We calculate net spin moment per atom and degree of spin polarisation near the Fermi level for 10 crystals that contain nitrogen with AM05, running VASP, and list the results below.

\begin{tabular}{lrrr}
\hline
crystal & structure & net moment per atom (μB) & degree of spin polarisation (\%) \\
\hline
TaCrN2 & P4/mmm & 0.6 & 2 \\
MnN & rock salt & 1.3 & 15 \\
MgVN2 & P6\_3/mmc & 0.1 & 25 \\
ZrCrN2 & P-6m2 & 0.4 & 32 \\
MnAg2N2 & P-3m1 & 0.5 & 36 \\
CrN & rock salt & 0.8 & 37 \\
MnN & wurtzite & 0.6 & 41 \\
TiCrCN & R3m & 0.2 & 42 \\
TiCr3N4 & Pm-3m & 0.9 & 49 \\
CrInCN & P4/mmm & 0.6 & 58 \\
\hline
\end{tabular}

The net spin moment per atom and the degree of spin polarisation near the Fermi level vary here without any clear connection.